Using r2SCAN in VASP, minimum direct gaps were calculated for 17 crystals of space group I-4m2 that contain oxygen, and the table gives the results. The crystal structures were relaxed beforehand with another method, PBE. Only the formula is needed for the mean atomic mass, so this column is not a calculated result.

```
crystal     mean atomic mass (u)  minimum direct gap (eV)
NbAlSi2O8                  25.34                      3.9
ScNbSi2O8                  26.84                      3.4
Mg2Zn3O5                   32.47                      2.0
ScTaSi2O8                  34.17                      4.3
LuNbSi2O8                  37.67                      3.1
YTaSi2O8                   37.83                      3.9
Zr2SiSnO8                  38.10                      4.0
ZrHfTi2O8                  41.12                      3.9
ZrHfSiGeO8                 41.54                      5.3
HfTiGe2O8                  41.63                      3.3
LaTaSi2O8                  42.00                      3.5
TaAlO4                     45.32                      2.9
HfGe2SnO8                  47.54                      2.7
ScTaO4                     48.32                      3.4
HfTiO4                     48.39                      2.9
Hf2SiSnO8                  52.65                      3.9
YTaO4                      55.64                      3.5
```

In this table the mean atomic mass and the minimum direct gap show no clear relation. Replacing one element by the next heavier member of its group, as in ScTaSi2O8 4.3 eV, YTaSi2O8 3.9 eV, LaTaSi2O8 3.5 eV, lowers the minimum direct gap at every step.